Calculated mean nearest-neighbour distance and Debye temperature of crystals that contain ruthenium

Below are 10 crystals that contain ruthenium. For each one the mean nearest-neighbour distance and Debye temperature were calculated with PBEsol, using Quantum ESPRESSO 7.5.

| crystal | structure | mean nearest-neighbour distance (Å) | elastic Debye temperature (K) |
|---|---|---|---|
| PtRu2 | CdI2 type | 2.61 | 455.4 |
| RuWO4 | Cmmm | 1.96 | 539.6 |
| TaRuBi | half-Heusler | 2.70 | 254.7 |
| Sr2RuH6 | Fm-3m | 1.92 | 398.8 |
| Mg2RuH6 | Fm-3m | 1.82 | 649.0 |
| NbRuSb | half-Heusler | 2.65 | 347.5 |
| RuSiO4 | I4_1md | 1.80 | 804.0 |
| ScTiRu2 | P4/mmm | 2.68 | 446.7 |
| RuP2 | Pnnm | 2.27 | 656.3 |
| TaRu3 | Cu3Au type | 2.72 | 437.2 |

There is a trend. A higher Debye temperature tends to go with a smaller mean nearest-neighbour distance. Compare PtRu2 and Sr2RuH6. The Debye temperature is higher for PtRu2, 455.4 K against 398.8 K. Still, the mean nearest-neighbour distance of PtRu2 is larger, 2.61 Å against 1.92 Å. The Debye temperature of Mg2RuH6 is 649.0 K, close to the 656.3 K of RuP2. The mean nearest-neighbour distance, however, is 1.82 Å for Mg2RuH6 and 2.27 Å for RuP2. Of all the crystals, TaRu3 has the largest mean nearest-neighbour distance. It is 2.72 Å. At the other end stands RuSiO4, with 1.80 Å.